Using the unnamed code at the PBE level, the volume per atom and density were computed for 16 crystals of space group P4/mmm that contain phosphorus, and the table below reports them. The mean atomic mass is taken from the chemical formula and does not depend on the calculations.

\begin{tabular}{lrrr}
\hline
crystal & mean atomic mass (u) & volume per atom (Å³) & density (g/cm³) \\
\hline
ReP2 & 82.7 & 16.0 & 8.589 \\
Si2P & 29.0 & 16.5 & 2.929 \\
Ga3P & 60.0 & 17.7 & 5.619 \\
Sc3B2P & 31.2 & 18.9 & 2.748 \\
AlP5 & 30.3 & 19.2 & 2.625 \\
GaIn3P4 & 67.3 & 20.3 & 5.491 \\
GaP2 & 43.9 & 20.7 & 3.514 \\
Sc2GaP3 & 42.1 & 21.2 & 3.301 \\
B3Sb2P & 51.2 & 21.5 & 3.951 \\
Ti4BeP & 38.6 & 21.7 & 2.952 \\
RbP2 & 49.1 & 23.5 & 3.466 \\
Ga3InAsP & 71.6 & 24.4 & 4.872 \\
ZrOsP3 & 74.9 & 25.4 & 4.890 \\
Sb2P3H & 56.2 & 26.4 & 3.538 \\
SnP5 & 45.6 & 27.2 & 2.781 \\
ScIn3SbP & 90.4 & 30.8 & 4.876 \\
\hline
\end{tabular}

Across the table, crystals with a higher mean atomic mass mostly have a higher density as well, although the link is not strict. The comparison between ScIn3SbP and Ga3P departs from this pattern, since ScIn3SbP has the higher mean atomic mass, 90.4 u against 60.0 u, while its density is lower, 4.876 g/cm³ against 5.619 g/cm³. Although its atoms are heavier, ScIn3SbP is the less dense of the two because they take up more room, with a volume per atom of 30.8 Å³ against 17.7 Å³ for Ga3P. Since density is the mean atomic mass divided by the volume per atom, the larger volume accounts for the difference. Among all entries, ReP2 shows the highest density and AlP5 the lowest density, with values of 8.589 g/cm³ and 2.625 g/cm³ respectively.